The table below lists the formation energy, density and volume per atom of 10 crystals of space group P4/mmm, all calculated with MACE-MPA-0 in MACE 0.3.16.

```
crystal    formation energy (eV/atom)  density (g/cm³)  volume per atom (Å³)
NaBiTe2                         -0.46            6.271                 32.25
BaSrSb6                         -0.41            6.491                 30.55
LuMnHg2                         -0.09           12.353                 21.21
BaCaO2                          -2.65            4.712                 18.45
Zr2AuPO6                        -1.67            6.151                 13.67
TiGe2SnO6                       -1.60            5.410                 12.52
AlCoCu2                         -0.01            7.294                 12.12
ZnFe2Ni3                        -0.10            8.395                 11.64
Ga3Ni9C                         -0.23            8.526                 11.23
MgSc2GeO6                       -2.35            4.469                 10.51
```

Looking at the density, the two ends of the range are LuMnHg2 at 12.353 g/cm³ and MgSc2GeO6 at 4.469 g/cm³. On the whole, crystals with a higher density also have a higher formation energy, although the pattern is not perfect. One exception concerns Ga3Ni9C and AlCoCu2. The density is higher for Ga3Ni9C (8.526 g/cm³) than for AlCoCu2 (7.294 g/cm³), while the formation energy of Ga3Ni9C, at -0.23 eV/atom, is lower than that of AlCoCu2, at -0.01 eV/atom. Although the density of NaBiTe2 (6.271 g/cm³) is very close to that of Zr2AuPO6 (6.151 g/cm³), the formation energy is quite different: -0.46 eV/atom against -1.67 eV/atom. Whether each of these crystals can be made is not something this type of calculation can show, and some of them exist only on paper.